Films that contain scandium: surface energy and band gap

Listed in this table are 20 films that contain scandium, together with their surface energy and band gap. All values were calculated with r2SCAN using the unnamed plane-wave code.

| crystal | crystal structure | film | surface energy (J/m²) | band gap (eV) |
|---|---|---|---|---|
| Sc2TiSiO7(010) | Cm | 8.7 Å | 1.377 | 4.36 |
| ScAlMgO4(11-20) | R3m | 4.9 Å | 1.565 | 3.98 |
| ScZnAlO4(11-20) | R3m | 8.0 Å | 1.335 | 3.65 |
| CuScO2(11-20) | R-3m | 9.6 Å | 1.192 | 2.59 |
| ScInSe2(11-20) | R3m | 3.8 Å | 0.372 | 2.11 |
| Sc4InN5(110) | I4/mmm | 4.5 Å | 1.228 | 1.46 |
| Sc3Al2N5(100) | C2/m | 3.5 Å | 2.249 | 1.25 |
| ScInS2(11-20) | P6_3/mmc | 5.5 Å | 0.677 | 1.25 |
| Sc3GaIn2N6(010) | C2/m | 9.6 Å | 2.110 | 0.95 |
| Sc2AlInN4(11-20) | R-3m | 4.7 Å | 2.643 | 0.69 |
| ScTaO4(100) | Cmmm | 10.0 Å | 2.374 | 0.59 |
| Sc2GeTe3Se(010) | Imm2 | 11.6 Å | 0.258 | 0.56 |
| ScAuSn(110) | half-Heusler | 20.7 Å | 1.458 | 0.00 |
| ScOs2(10-10) | P6_3/mmc | 8.9 Å | 2.648 | 0.00 |
| Sc3AlCu2(101) | P4/mmm | 12.3 Å | 1.689 | 0.00 |
| MgSc2N(10-10) | P6_3/mmc | 8.3 Å | 1.462 | 0.00 |
| ScRh(110) | CsCl type | 11.3 Å | 1.739 | 0.00 |
| Sc2BiP(11-20) | P6_3/mmc | 7.6 Å | 1.113 | 0.00 |
| ScPd7As2(100) | I4/mmm | 6.0 Å | 1.323 | 0.00 |
| ScC(001) | rock salt | 9.3 Å | 1.457 | 0.00 |

The band gap and the surface energy do not appear to be related in any systematic way here. The values of surface energy lie between 0.258 J/m², found for Sc2GeTe3Se(010), and 2.648 J/m², found for ScOs2(10-10).